The following table summarizes calculated band gaps for 17 crystals of two elements. The calculations employed GLLB-SC as implemented in GPAW 26.7.0. All calculations were performed on structures previously relaxed at the PBEsol level. The mean atomic mass is not a computed quantity but follows directly from the chemical formula.

| crystal | structure | mean atomic mass (u) | band gap (eV) |
|---|---|---|---|
| LiC | I4_1/acd | 9 | 5.70 |
| SiO2 | P4_32_12 | 20 | 9.83 |
| AlN | WC type | 20 | 1.95 |
| TiC | zinc blende | 30 | 1.22 |
| GeO2 | P3_121 | 35 | 6.28 |
| Si2Ge | Imma | 43 | 0.83 |
| InF3 | R-3c | 43 | 7.86 |
| Y2O3 | Pbcn | 45 | 7.94 |
| SrO | rock salt | 52 | 6.95 |
| TeO2 | P4_32_12 | 53 | 4.69 |
| Si5Ge7 | Cm | 54 | 0.90 |
| RbCl | CsCl type | 60 | 9.47 |
| BaCl2 | Pnma | 69 | 8.66 |
| HfO2 | rutile | 70 | 7.01 |
| HfO2 | P4_2/mnm | 70 | 7.01 |
| PbF2 | P4_12_12 | 82 | 6.93 |
| ZrSe2 | P2_1/c | 83 | 0.83 |

No consistent trend connects the mean atomic mass with the band gap in the present data.